Entries: 12 crystals of space group C2/c. Columns: Young's modulus, formation energy, Debye temperature and maximum zone-centre phonon frequency without LO shift, as calculated with SevenNet-l3i5 in SevenNet.

```
crystal    Young's modulus (GPa)  formation energy (eV/atom)  elastic Debye temperature (K)  max. phonon at Γ, no LO shift (cm⁻¹)
Co5B2                        218                       −0.25                            502                                 616.4
Fe5B2                        216                       −0.31                            522                                 638.8
Sr3Si2Sb4                     36                       −0.59                            182                                 402.2
PtP2                         101                       −0.64                            278                                 431.9
Sr3Si2P4                      64                       −0.89                            315                                 432.5
GdNbSe4                       49                       −1.11                            196                                 265.7
MgTeH2O5                      55                       −1.33                            358                                3157.4
YTaS4                         74                       −1.34                            281                                 413.1
MgZnGe2O6                     94                       −1.85                            413                                 778.6
CdSi2SnO6                     97                       −2.11                            390                                 968.8
LuTiSi2O7                    123                       −3.00                            443                                1126.9
LuYSi2O7                     162                       −3.25                            498                                1059.6
```

Where the Debye temperature is higher, the maximum zone-centre phonon frequency without LO shift is higher in most cases. Not every pair follows this. For Co5B2 the Debye temperature is 502 K, for MgTeH2O5 it is 358 K, yet the maximum zone-centre phonon frequency without LO shift of Co5B2, at 616.4 cm⁻¹, is lower than the 3157.4 cm⁻¹ of MgTeH2O5.